Calculated formation energy, volume per atom and density for crystals that contain gold

For 15 crystals that contain gold we have calculated the formation energy, volume per atom and density with PBE, using VASP 6.6.1, and the results are collected in the following table.

| crystal | structure | formation energy (eV/atom) | volume per atom (Å³) | density (g/cm³) |
|---|---|---|---|---|
| Ca6AlAu | C2/m | -0.2038 | 33.521 | 2.88 |
| Cu2AuAsSeS3 | Cm | -0.0707 | 20.943 | 5.69 |
| Zn2InAuSe4 | I-42m | -0.4910 | 26.020 | 6.05 |
| GaAuTe2 | P3m1 | -0.1698 | 32.058 | 6.76 |
| In8AuSb | C222 | -0.0469 | 27.558 | 7.46 |
| AlGaAu | half-Heusler | -0.3264 | 18.968 | 8.57 |
| CaZrAu2Sn2 | R3m | -0.6379 | 24.504 | 8.61 |
| In2AuSn | P3m1 | -0.0423 | 25.949 | 8.72 |
| Zn6AgAu | R-3m | -0.0269 | 15.611 | 9.27 |
| Au2BC2 | I4/mmm | 1.1232 | 14.557 | 9.78 |
| In3Au7Sn2Bi3 | P3m1 | -0.0631 | 25.269 | 11.34 |
| Au3PdSn2 | C2/m | -0.1381 | 20.991 | 12.32 |
| ScAu3 | P6_3/mmc | -0.6013 | 18.505 | 14.26 |
| Fe2Au3 | I4/mmm | 0.1100 | 15.766 | 14.80 |
| Au3Pd | C2/m | -0.0687 | 17.236 | 16.80 |

We can see a general tendency here: where the density is higher, the volume per atom is mostly smaller. In2AuSn is one case that doesn't fit. Its density of 8.72 g/cm³ is higher than the 5.69 g/cm³ of Cu2AuAsSeS3. Its volume per atom of 25.949 Å³ is larger than the 20.943 Å³ of Cu2AuAsSeS3. One might expect In2AuSn, with its larger volume per atom, to be less dense than Cu2AuAsSeS3. It is denser because its mean atomic mass is 136.33 u, compared with 71.77 u for Cu2AuAsSeS3, and density is simply this mass divided by the volume per atom. The density is highest for Au3Pd, where it reaches 16.80 g/cm³, and lowest for Ca6AlAu, where it comes to 2.88 g/cm³.